# The band gap and refractive index of crystals that contain silicon from calculations

The table lists the band gap and refractive index of 12 crystals that contain silicon. We calculate all values with PBEsol in the unnamed code.

| crystal | structure | band gap (eV) | long-wavelength refractive index |
|---|---|---|---|
| SiGe3O8 | P1 | 3.96 | 1.522 |
| SiO2 | P3_121 | 5.72 | 1.580 |
| Si3SnO8 | C2 | 3.54 | 1.594 |
| SiGeO4 | C222_1 | 4.33 | 1.614 |
| HfSi3O8 | C222 | 4.75 | 1.912 |
| Th2SiGeO8 | I-4m2 | 4.37 | 1.976 |
| HfSi3O8 | Immm | 3.54 | 2.001 |
| Ba2SiO4 | I4/mmm | 2.94 | 2.078 |
| SiSe2 | C222_1 | 1.80 | 2.637 |
| Zr2HfSi3N8 | P1 | 2.50 | 2.652 |
| ZrSi7C8 | Pm | 1.50 | 3.016 |
| MgZnSiGeP4 | I-4 | 1.21 | 3.229 |

The refractive index and the band gap mostly move in opposite directions: a higher refractive index usually comes with a smaller band gap. The trend breaks for HfSi3O8 (C222) and SiGe3O8. Although the refractive index of HfSi3O8 (C222) is higher (1.912, compared with 1.522 for SiGe3O8), the band gap of HfSi3O8 (C222) is larger (4.75 eV, compared with 3.96 eV). The highest refractive index we find is that of MgZnSiGeP4, 3.229, and the lowest refractive index is that of SiGe3O8, 1.522. The calculations leave open whether each crystal can be made. Some of them are known only on paper.